**Computed substitution energy and maximum gap near the Fermi level for point defects in crystals that contain aluminium**

The table lists the substitution energy and maximum gap near the Fermi level of 8 point defects in crystals that contain aluminium, all calculated with PBEsol in Quantum ESPRESSO 7.5.

```json
[
  {"crystal": "V3Al3N8", "crystal structure": "R3", "defect": "Ga-doped, cell of 28 atoms", "substitution energy (eV)": 1.83, "max. gap near the Fermi level (eV)": 0.3},
  {"crystal": "ScZnAlO4", "crystal structure": "R3m", "defect": "Ga-doped, cell of 28 atoms", "substitution energy (eV)": 0.91, "max. gap near the Fermi level (eV)": 3.1},
  {"crystal": "Al3SbAs2", "crystal structure": "Imm2", "defect": "Sn-doped, cell of 30 atoms", "substitution energy (eV)": 1.22, "max. gap near the Fermi level (eV)": 0.4},
  {"crystal": "ScAlGaN3", "crystal structure": "I4mm", "defect": "Sn-doped, −2% biaxial strain in the (001) plane, cell of 30 atoms", "substitution energy (eV)": 4.21, "max. gap near the Fermi level (eV)": 0.8},
  {"crystal": "AlGaO3", "crystal structure": "R3", "defect": "Si-doped, cell of 40 atoms", "substitution energy (eV)": 2.99, "max. gap near the Fermi level (eV)": 3.6},
  {"crystal": "Al3AsP2", "crystal structure": "P3m1", "defect": "Ga-doped, cell of 24 atoms", "substitution energy (eV)": 0.38, "max. gap near the Fermi level (eV)": 1.3},
  {"crystal": "GaAlP2", "crystal structure": "R3m", "defect": "C-doped, cell of 28 atoms", "substitution energy (eV)": 2.80, "max. gap near the Fermi level (eV)": 1.4},
  {"crystal": "GaAlN2", "crystal structure": "P-4m2", "defect": "C-doped, cell of 32 atoms", "substitution energy (eV)": 4.42, "max. gap near the Fermi level (eV)": 2.4}
]
```

Between the maximum gap near the Fermi level and the substitution energy, no clear relation can be seen in these results. At 3.6 eV, the maximum gap near the Fermi level of Si-doped AlGaO3 is the largest in the set. That of Ga-doped V3Al3N8, 0.3 eV, is the smallest. The defects are neutral, and their energies are for atoms exchanged with the pure elements.